Listed here are 15 crystals of space group R3m with their net spin moment per atom and Fermi velocity. The values come from calculations with PBE, run in VASP 6.6.1.

```json
[
  {"crystal": "VGe2Pb", "net moment per atom (μB)": 0.583, "mean Fermi velocity (×10⁵ m/s)": 3.177},
  {"crystal": "EuCdTeS", "net moment per atom (μB)": 1.746, "mean Fermi velocity (×10⁵ m/s)": 1.203},
  {"crystal": "CoNi2Pd", "net moment per atom (μB)": 0.834, "mean Fermi velocity (×10⁵ m/s)": 2.745},
  {"crystal": "MnCrTe2", "net moment per atom (μB)": 2.250, "mean Fermi velocity (×10⁵ m/s)": 3.430},
  {"crystal": "CrNiTe2", "net moment per atom (μB)": 0.707, "mean Fermi velocity (×10⁵ m/s)": 3.562},
  {"crystal": "BaTiO2", "net moment per atom (μB)": 0.262, "mean Fermi velocity (×10⁵ m/s)": 2.312},
  {"crystal": "AlCoCu2", "net moment per atom (μB)": 0.281, "mean Fermi velocity (×10⁵ m/s)": 3.292},
  {"crystal": "CdCuO2", "net moment per atom (μB)": 0.123, "mean Fermi velocity (×10⁵ m/s)": 1.810},
  {"crystal": "CrRuCN", "net moment per atom (μB)": 0.349, "mean Fermi velocity (×10⁵ m/s)": 1.625},
  {"crystal": "CoNi2Pt", "net moment per atom (μB)": 0.823, "mean Fermi velocity (×10⁵ m/s)": 2.863},
  {"crystal": "CdNiSe2", "net moment per atom (μB)": 0.250, "mean Fermi velocity (×10⁵ m/s)": 3.143},
  {"crystal": "EuTlSeS", "net moment per atom (μB)": 1.528, "mean Fermi velocity (×10⁵ m/s)": 1.702},
  {"crystal": "CrTlS2", "net moment per atom (μB)": 0.705, "mean Fermi velocity (×10⁵ m/s)": 2.622},
  {"crystal": "ZrCrCN", "net moment per atom (μB)": 0.596, "mean Fermi velocity (×10⁵ m/s)": 3.244},
  {"crystal": "Mn2TeSe", "net moment per atom (μB)": 2.472, "mean Fermi velocity (×10⁵ m/s)": 1.652}
]
```

Mn2TeSe shows the largest net spin moment per atom in the table (2.472 μB), while CdCuO2 shows the smallest (0.123 μB). Sorting the table by Fermi velocity does not bring the net spin moments per atom into any clear order. A mean net spin moment per atom of 1.794 μB holds for the 4 crystals that contain tellurium. For the remaining crystals it is 0.576 μB. CrRuCN and Mn2TeSe have nearly the same Fermi velocity, 1.625 ×10⁵ m/s and 1.652 ×10⁵ m/s, but clearly different net spin moments per atom, 0.349 μB and 2.472 μB.